Films with (110) faces: electron affinity, ionisation energy and minimum direct gap

The numbers below are calculated, not measured: electron affinity, ionisation energy and minimum direct gap for 8 films with (110) faces, obtained with HSEsol in VASP 6.6.1. Before these calculations, the structures had been relaxed with a different method, r2SCAN.

\begin{tabular}{lrrrrr}
\hline
crystal & crystal structure & film & electron affinity (eV) & ionisation energy (eV) & minimum direct gap (eV) \\
\hline
HfSi2C3(110) & Cmc2\_1 & 9.9 Å & 2.7 & 4.088 & 1.407 \\
SiGe(110) & zinc blende & 5.9 Å, H-capped & 3.0 & 5.139 & 2.147 \\
Ta2O5(110) & C2/c & 9.1 Å & 3.2 & 7.639 & 4.442 \\
CdSiBi2(110) & I-42d & 9.2 Å & 4.1 & 4.553 & 0.703 \\
AlAs(110) & zinc blende & 18.1 Å & 4.2 & 5.835 & 2.180 \\
InCuSe2(110) & I-42d & 6.1 Å & 4.4 & 5.915 & 1.924 \\
InAgSe2(110) & I-42d & 8.6 Å & 4.4 & 6.337 & 1.929 \\
BiVO4(110) & I4\_1/amd & 7.7 Å & 5.0 & 8.378 & 3.348 \\
\hline
\end{tabular}

There is a general tendency for the ionisation energy to be higher when the minimum direct gap is larger, but it is a tendency, not a strict rule. SiGe(110) and InCuSe2(110) go against the trend. The minimum direct gap is larger for SiGe(110) (2.147 eV versus 1.924 eV), but the ionisation energy of SiGe(110) (5.139 eV) is lower than that of InCuSe2(110) (5.915 eV).

Likewise, AlAs(110) does not follow the pattern when compared with InAgSe2(110). Its minimum direct gap is larger, at 2.180 eV against 1.929 eV, while its ionisation energy, at 5.835 eV, is lower than that of InAgSe2(110), which is 6.337 eV. Of all the entries, HfSi2C3(110) has the lowest ionisation energy (4.088 eV), while BiVO4(110) has the highest (8.378 eV). If you take the 3 entries that contain silicon, their ionisation energy averages 4.593 eV. For the others the average is 6.821 eV.